Density of states near the Fermi level, net spin moment per atom and work function computed for films that contain iron

The table lists 11 films that contain iron with their density of states near the Fermi level, net spin moment per atom and work function. Every value comes from my r2SCAN calculations in VASP. I should mention that the geometries were relaxed beforehand with PBEsol.

| crystal | crystal structure | film | DOS within 0.2 eV of the Fermi level (states/eV per atom) | net moment per atom (μB) | work function (eV) |
|---|---|---|---|---|---|
| FeNi3(100) | Pmmn | 4.0 Å | 0.950 | 1.3 | 4.896 |
| FePt3(111) | Cu3Au type | 4.5 Å | 0.888 | 1.1 | 5.358 |
| FeNi(100) | Pmmn | 6.3 Å | 0.812 | 1.8 | 4.043 |
| FeNi2Pd2Pt(100) | C2 | 4.3 Å | 0.805 | 1.0 | 5.009 |
| FeNi2(001) | P2/m | 18.1 Å | 0.799 | 1.4 | 5.006 |
| FeCoPt(100) | Imm2 | 5.3 Å | 0.759 | 1.8 | 4.515 |
| MnFe3NiPt(110) | P4mm | 5.4 Å | 0.712 | 2.3 | 4.663 |
| GaFe3(110) | Fm-3m | 4.0 Å | 0.712 | 2.1 | 4.479 |
| FeCo2Pt(110) | – | 8 Å, Pt at the surface | 0.688 | 1.8 | 5.247 |
| FeBi2(101) | I4/mcm | 10.9 Å | 0.620 | 0.9 | 4.013 |
| Fe5Co3Ru2(110) | – | 10 Å, Ru at the surface | 0.605 | 2.2 | 5.063 |

Work function and density of states near the Fermi level don't seem to be connected here in any obvious way. FePt3(111) comes out on top in work function at 5.358 eV, while FeBi2(101) sits at the bottom with 4.013 eV. The density of states near the Fermi level of FeNi(100) is 0.812 states/eV per atom and that of FeBi2(101) is 0.620 states/eV per atom, even though their work functions are nearly equal (4.043 eV and 4.013 eV).